## Calculated minimum direct gaps in crystals with the spinel structure

Calculations with PBEsol in FLEUR MaX-R8.1 gave minimum direct gaps for 8 crystals with the spinel structure. The table collects the results. The structures used here come from an earlier relaxation with PBE. The mean atomic mass is not a calculated result. It follows from the formula.

\begin{tabular}{lrr}
\hline
crystal & minimum direct gap (eV) & mean atomic mass (u) \\
\hline
Sc2CdO4 & 2.65 & 38.0 \\
ZnAl2O4 & 3.75 & 26.2 \\
CdAl2O4 & 2.56 & 32.9 \\
CaRh2O4 & 1.25 & 44.3 \\
ZnIn2O4 & 1.09 & 51.3 \\
Ga2CdO4 & 1.57 & 45.1 \\
Al2CdSe4 & 1.22 & 68.9 \\
ZnGa2O4 & 2.39 & 38.4 \\
\hline
\end{tabular}

The table shows a tendency. As the mean atomic mass grows, the minimum direct gap mostly falls. Compare Sc2CdO4 with CdAl2O4. The mean atomic mass of Sc2CdO4 is higher: 38.0 u against 32.9 u. The minimum direct gap of Sc2CdO4 is larger: 2.65 eV against 2.56 eV. In the series ZnAl2O4 3.75 eV, ZnGa2O4 2.39 eV, ZnIn2O4 1.09 eV, one element moves down a group. The minimum direct gap drops with every step.